**Table of lattice parameter c and minimum optical phonon frequency for a set of crystals of space group Cmm2**

For 8 crystals of space group Cmm2, the lattice parameter c and minimum optical phonon frequency have been calculated with MACE-MPA-0+D3(BJ), using MACE 0.3.16. The results are collected in the table below.

| crystal | c (Å) | min. optical phonon at Γ (cm⁻¹) |
|---|---|---|
| MgCd3Se2S2 | 5.9645 | 37 |
| BeCd3Se2S2 | 5.7386 | 41 |
| NbCu3Te2S2 | 5.6212 | 63 |
| ZrHfGe2O8 | 6.1855 | 94 |
| ZrHfSn2O8 | 6.4905 | 99 |
| HfGe2SnO8 | 6.1473 | 108 |
| SiGe2SnO8 | 5.8752 | 148 |
| Si2GeSnO8 | 5.7882 | 173 |

The highest minimum optical phonon frequency in the table belongs to Si2GeSnO8 (173 cm⁻¹), the lowest to MgCd3Se2S2 (37 cm⁻¹). A comparison of lattice parameter c and minimum optical phonon frequency across the table reveals no clear trend. The 3 crystals that contain sulfur have a mean minimum optical phonon frequency of 47 cm⁻¹, compared with 124 cm⁻¹ for the others.